We look at 13 crystals of space group I4/mmm. Their volume per atom and minimum direct gap were calculated with PBE+D3(BJ). The code was VASP.

\begin{tabular}{lrr}
\hline
crystal & volume per atom (Å³) & minimum direct gap (eV) \\
\hline
RbCuO & 21.738 & 1.230 \\
BaS2 & 27.587 & 1.321 \\
Mg4AsI5 & 32.660 & 1.333 \\
KCuO & 19.514 & 1.412 \\
NaCuO & 14.859 & 1.466 \\
SnCl4 & 26.946 & 1.496 \\
LiCuO & 11.135 & 1.845 \\
Na2HgO2 & 15.390 & 1.851 \\
TiF4 & 12.691 & 2.951 \\
Mg2ZnO3 & 9.517 & 3.347 \\
GeF4 & 12.685 & 4.008 \\
Mg2SiO4 & 9.143 & 4.469 \\
Li4I2O & 17.218 & 4.603 \\
\hline
\end{tabular}

Li4I2O has the largest minimum direct gap, at 4.603 eV. RbCuO has the smallest, at 1.230 eV. Crystals with a larger minimum direct gap mostly have a smaller volume per atom. The tendency does not hold for Li4I2O and LiCuO. The minimum direct gap is 4.603 eV for Li4I2O and 1.845 eV for LiCuO. The volume per atom is 17.218 Å³ for Li4I2O and 11.135 Å³ for LiCuO, so larger for Li4I2O. The minimum direct gap falls down the group in LiCuO 1.845 eV, NaCuO 1.466 eV, KCuO 1.412 eV, RbCuO 1.230 eV. There is no step where it rises.